### Calculated outward shift of the neighbours and maximum shift of a host atom of point defects in crystals that contain germanium

This section reports the outward shift of the neighbours and maximum shift of a host atom of 9 point defects in crystals that contain germanium. The values were calculated with the unnamed code, using PBEsol.

```
crystal      crystal structure                                             defect  mean outward shift of neighbours (Å)  max. shift of a host atom (Å)
Hf3Ge2                  P4/mbm                       Ge vacancy, cell of 29 atoms                                -0.025                          0.070
SiGe3Sn2N8                 R3m         Sn vacancy (4-fold site), cell of 27 atoms                                 0.040                          0.094
GeBi2Te4                     –         Te-on-Bi antisite, sheet, cell of 28 atoms                                -0.002                          0.108
Ge7Sn                      R3m  Sn-on-Ge antisite (site 6 of 7), cell of 32 atoms                                 0.110                          0.124
Ti3Co3SiGe2                P-6                Co-on-Ti antisite, cell of 27 atoms                                -0.034                          0.164
Si2GeN4                     P1         N vacancy (site 9 of 16), cell of 27 atoms                                -0.095                          0.190
NiRuSiGe                  P2_1                Si-on-Ru antisite, cell of 32 atoms                                 0.003                          0.301
Si2GeC                   P-4m2                 C-on-Ge antisite, cell of 32 atoms                                -0.352                          0.355
Ca2GeO4                 P2_1/c  Ge-on-Ca antisite (site 2 of 2), cell of 28 atoms                                 0.070                          0.452
```

The smallest outward shift of the neighbours was calculated for the C-on-Ge antisite in Si2GeC, -0.352 Å, whereas the Sn-on-Ge antisite in Ge7Sn reaches the largest outward shift of the neighbours in the set, 0.110 Å. Within this set, the outward shift of the neighbours cannot be inferred from the maximum shift of a host atom in any clear way. A mean outward shift of the neighbours of -0.088 Å is obtained for the 5 crystals that contain silicon, compared with 0.038 Å for the others.